A comparison of density and Poisson's ratio across crystals that contain tellurium

The density and Poisson's ratio shown below were computed for 17 crystals that contain tellurium using PET-MAD-S 1.6+D3(BJ) in UPET.

```
crystal	density (g/cm³)	Poisson's ratio
Ga4TeSe2S (R3m)	4.97	0.2421
Zn2Cd4Te3S3 (C2)	5.37	0.3485
Sb4TeSe3S2 (Cm)	5.59	0.2898
Ga6Cu2As3PTe4 (Fmm2)	5.61	0.2678
InTe (P-6m2)	5.71	0.2670
Sb2TeSeS (P2/m)	5.75	0.2695
ZnCd2Te3 (Cmc2_1)	5.79	0.3420
InAgTeSe (I2_12_12_1)	5.89	0.3734
In2Ag2Te3Se (C2)	5.92	0.3762
GaInAg2Te4 (I-4)	5.95	0.3647
ZnTe (P6_222)	6.30	0.2635
Mo2TeSe2S (P2_1/m)	6.58	0.2077
Bi2Sb4Te3Se6 (C2/m)	6.63	0.2790
Bi2Sb2Te2Se3S (Pm)	6.74	0.2792
Hg6Te4SeS (C222)	7.83	0.3788
W2Mo2TeSe7 (P3m1)	8.06	0.2312
W2TeS3 (P-6m2)	8.40	0.2280
```

Of all entries, Hg6Te4SeS shows the highest Poisson's ratio and Mo2TeSe2S the lowest. The Poisson's ratio does not follow the density in any recognizable way across these crystals. If we separate the 3 crystals that contain silver from the rest, their mean Poisson's ratio is 0.3714, against 0.2782 for the others. Consider Mo2TeSe2S and Bi2Sb4Te3Se6: their densities nearly coincide (6.58 g/cm³ and 6.63 g/cm³), whereas the Poisson's ratio is 0.2077 for the former and 0.2790 for the latter. These results do not establish that each crystal can actually be made. Some of the structures considered exist only on paper.